**Table of minimum direct gaps for crystals that contain sulfur**

We look at 11 crystals that contain sulfur in this table. The minimum direct gaps were calculated with LDA (VWN), using FLEUR. We did not relax the structures with the same method. That step was done with r2SCAN. Mean atomic mass comes straight from the chemical formula, not from the calculations.

| crystal | mean atomic mass (u) | minimum direct gap (eV) |
|---|---|---|
| Pb6SeS5 (C2/m) | 124 | 0.292 |
| Cd4Se3S (P-43m) | 90 | 0.382 |
| MgPb2Se2S (P3m1) | 105 | 0.574 |
| NaBiS2 (I4_1/amd) | 74 | 0.915 |
| InTlS2 (P6_3/mmc) | 96 | 1.053 |
| AlCuS2 (P6_3/mmc) | 39 | 1.497 |
| ScTlS2 (P6_3/mmc) | 78 | 1.543 |
| InS (Pnnm) | 73 | 1.590 |
| GaS (Pnnm) | 51 | 1.929 |
| MgScS2I (I-4m2) | 52 | 2.014 |
| TaCu3S4 (P-43m) | 62 | 2.321 |

- Crystals with a higher mean atomic mass tend to have a smaller minimum direct gap.
- Take TaCu3S4 and AlCuS2. The mean atomic mass of TaCu3S4 is higher, 62 u against 39 u. But its minimum direct gap is larger, 2.321 eV against 1.497 eV.
- The mean minimum direct gap is 0.416 eV for the 3 crystals that contain selenium. It is 1.608 eV for all the others.
- The largest minimum direct gap belongs to TaCu3S4 (2.321 eV). The smallest minimum direct gap belongs to Pb6SeS5 (0.292 eV).